PBEsol calculations in CP2K gave the Debye temperature and longitudinal speed of sound listed here for 12 crystals that contain selenium.

```
crystal             elastic Debye temperature (K)  longitudinal speed of sound (km/s)
Pd3Se2 (R32)                                254.4                               4.249
Ge6Te2Se3S (C2/m)                           319.8                               4.570
PdSe (P4_2/mmc)                             161.2                               3.891
Cd3TeSeS (P3m1)                             177.3                               3.531
Cd3PbSe4 (Pm-3m)                            230.6                               3.750
Cd4TeSe2S (P3m1)                            174.8                               3.543
Pb2SeS (P4/mmm)                             215.0                               3.491
AlCd2AuSe4 (I-42m)                          189.6                               3.690
Cu2GeSe2S (Imm2)                            286.3                               4.608
PtSe (P4_2/mmc)                             175.6                               3.716
GePbTeSe (P4/mmm)                           230.1                               3.637
FeSe2 (Pnnm)                                482.3                               6.067
```

On the whole, a higher longitudinal speed of sound went with a higher Debye temperature in this table. Against this tendency, PdSe had a higher longitudinal speed of sound than Pb2SeS (3.891 km/s and 3.491 km/s) but a lower Debye temperature (161.2 K and 215.0 K). The highest Debye temperature was found for FeSe2, at 482.3 K. The lowest Debye temperature was that of PdSe, at 161.2 K.